This table collects calculated minimum optical phonon frequency, elastic constant C44 and mean nearest-neighbour distance for 10 crystals that contain rhodium. The method throughout is SevenNet-l3i5, and the program is SevenNet.

<table>
<tr><th>crystal</th><th>min. optical phonon at Γ (cm⁻¹)</th><th>C44 (GPa)</th><th>mean nearest-neighbour distance (Å)</th></tr>
<tr><td>Cs4PtRhF12 (P-3m1)</td><td>30</td><td>5.3</td><td>2.24</td></tr>
<tr><td>Ni2Cu3Rh3 (R-3m)</td><td>47</td><td>26.9</td><td>2.49</td></tr>
<tr><td>FeRhGe (P-62m)</td><td>88</td><td>58.5</td><td>2.51</td></tr>
<tr><td>Al2CoRh (P4/mmm)</td><td>132</td><td>94.6</td><td>2.52</td></tr>
<tr><td>Al4Co2RhRu (I4/mmm)</td><td>133</td><td>91.7</td><td>2.52</td></tr>
<tr><td>CoRh (P3m1)</td><td>25</td><td>69.0</td><td>2.53</td></tr>
<tr><td>Ti2Al5Cu2Rh5 (P4mm)</td><td>44</td><td>69.5</td><td>2.61</td></tr>
<tr><td>Al2PtRh (P4/mmm)</td><td>65</td><td>54.1</td><td>2.63</td></tr>
<tr><td>Rh3Ru5 (Im-3m)</td><td>−115</td><td>145.7</td><td>2.63</td></tr>
<tr><td>TiRh7 (Fm-3m)</td><td>46</td><td>130.7</td><td>2.72</td></tr>
</table>

As a rule, crystals with a larger mean nearest-neighbour distance also have a higher elastic constant C44, though the tendency is not strict. One exception is Al2PtRh. Its mean nearest-neighbour distance is larger than that of Al2CoRh (2.63 Å against 2.52 Å), yet its elastic constant C44 is lower (54.1 GPa against 94.6 GPa). The elastic constant C44 ranges from 5.3 GPa for Cs4PtRhF12 to 145.7 GPa for Rh3Ru5. The frequencies in this table follow the common convention that imaginary values are printed with a minus sign. Whenever one appears, the structure it belongs to is not stable in this form.